**Density of states near the Fermi level and volume per atom of crystals that contain nitrogen**

We calculated the density of states near the Fermi level and volume per atom of 10 crystals that contain nitrogen with PBEsol, using VASP, and the results are collected in the following table.

```json
[
  {"crystal": "ZnSiN2", "structure": "P-6m2", "DOS within 0.2 eV of the Fermi level (states/eV per atom)": 0.1, "volume per atom (Å³)": 10.043},
  {"crystal": "Al4InSb4N", "structure": "R3m", "DOS within 0.2 eV of the Fermi level (states/eV per atom)": 0.1, "volume per atom (Å³)": 26.248},
  {"crystal": "Ta4CN3", "structure": "Cmmm", "DOS within 0.2 eV of the Fermi level (states/eV per atom)": 0.3, "volume per atom (Å³)": 10.665},
  {"crystal": "ZrW2MoN4", "structure": "P2/m", "DOS within 0.2 eV of the Fermi level (states/eV per atom)": 0.4, "volume per atom (Å³)": 10.358},
  {"crystal": "TiRuMo2N4", "structure": "P3m1", "DOS within 0.2 eV of the Fermi level (states/eV per atom)": 0.4, "volume per atom (Å³)": 9.694},
  {"crystal": "Ta2Nb2VN5", "structure": "C2/m", "DOS within 0.2 eV of the Fermi level (states/eV per atom)": 0.5, "volume per atom (Å³)": 10.163},
  {"crystal": "TiMo2CN2", "structure": "P-3m1", "DOS within 0.2 eV of the Fermi level (states/eV per atom)": 0.5, "volume per atom (Å³)": 9.771},
  {"crystal": "ZrCoN2", "structure": "R-3m", "DOS within 0.2 eV of the Fermi level (states/eV per atom)": 0.6, "volume per atom (Å³)": 9.769},
  {"crystal": "Mn3GaN", "structure": "Pm-3m", "DOS within 0.2 eV of the Fermi level (states/eV per atom)": 0.7, "volume per atom (Å³)": 10.379},
  {"crystal": "ZrMoCN", "structure": "P3m1", "DOS within 0.2 eV of the Fermi level (states/eV per atom)": 0.7, "volume per atom (Å³)": 11.348}
]
```

The volume per atom and the density of states near the Fermi level appear to be unrelated in this table. Despite a similar volume per atom, 10.358 Å³ for ZrW2MoN4 and 10.379 Å³ for Mn3GaN, the two crystals differ considerably in density of states near the Fermi level: 0.4 states/eV per atom and 0.7 states/eV per atom. The volume per atom is largest for Al4InSb4N (26.248 Å³) and smallest for TiRuMo2N4 (9.694 Å³).